Crystals of space group P4mm that contain germanium: density of states near the Fermi level, density, formation energy and lattice parameter a

Unnamed-code calculations with r2SCAN give the density of states near the Fermi level, density, formation energy and lattice parameter a of the 12 crystals of space group P4mm that contain germanium listed here.

```
crystal,DOS within 0.2 eV of the Fermi level (states/eV per atom),density (g/cm³),formation energy (eV/atom),a (Å)
Mg2ZnGeS4,0.034,3.663,-1.031,3.69
Hf2V2SiGe,0.391,9.611,-0.740,3.66
Sc2V2SiGe,0.549,4.820,-0.703,3.74
Nb2V2SiGe,0.497,7.171,-0.602,3.57
HfTaV2Ge2,0.357,10.671,-0.568,3.63
Ti2Mo2SiGe,0.620,6.849,-0.483,3.66
Ti2W2SiGe,0.640,9.847,-0.373,3.69
TaV2MoGe2,0.690,9.770,-0.292,3.57
TiMoGe2,0.449,7.736,-0.277,3.39
W2Si3Ge,0.083,10.506,-0.184,3.24
WMoSi2Ge2,0.097,9.376,-0.161,3.26
TiWGe2,0.479,10.083,-0.138,3.39
```

Where the lattice parameter a is larger, the formation energy is usually lower. An exception is Ti2W2SiGe: its lattice parameter a is larger than that of Nb2V2SiGe (3.69 Å against 3.57 Å), yet its formation energy is higher (-0.373 eV/atom against -0.602 eV/atom). TiWGe2 likewise departs from the trend relative to W2Si3Ge, combining a larger lattice parameter a (3.39 Å vs. 3.24 Å) with a higher formation energy (-0.138 eV/atom vs. -0.184 eV/atom). Extremes of lattice parameter a: Sc2V2SiGe at 3.74 Å and W2Si3Ge at 3.24 Å.